The table lists the change in volume per atom and distance to the site's neighbours of 7 point defects in crystals that contain nitrogen, calculated with PET-OMAD-S in UPET 0.3.1.

```
crystal  crystal structure                      defect  change in volume (%)  mean distance to neighbours (Å)
YScInN3               Imm2   C-doped, cell of 30 atoms                   1.0                           2.3376
WMoN2               Pmn2_1                     12.5% O                   1.9                           2.3025
Ti2CN                 R-3m   F-doped, cell of 28 atoms                   1.4                           2.2702
ScN              rock salt  Sn-doped, cell of 32 atoms                   0.4                           2.2411
Ta3CN2               P-6m2   V-doped, cell of 24 atoms                  -1.5                           2.1642
HfTi4N5               R-3m                     6.67% C                   0.4                           2.0975
TaNbN2                 P-6                     16.7% W                  -0.4                           2.0022
```

The distance to the site's neighbours is largest for C-doped YScInN3 and smallest for TaNbN2 with 16.7% W, at 2.3376 Å and 2.0022 Å respectively. Crystals with a larger change in volume per atom tend to have a larger distance to the site's neighbours. The trend does not hold for WMoN2 with 12.5% O relative to C-doped YScInN3: change in volume per atom 1.9 % against 1.0 %, distance to the site's neighbours 2.3025 Å against 2.3376 Å. The crystal with the larger change in volume per atom thus has the smaller distance to the site's neighbours.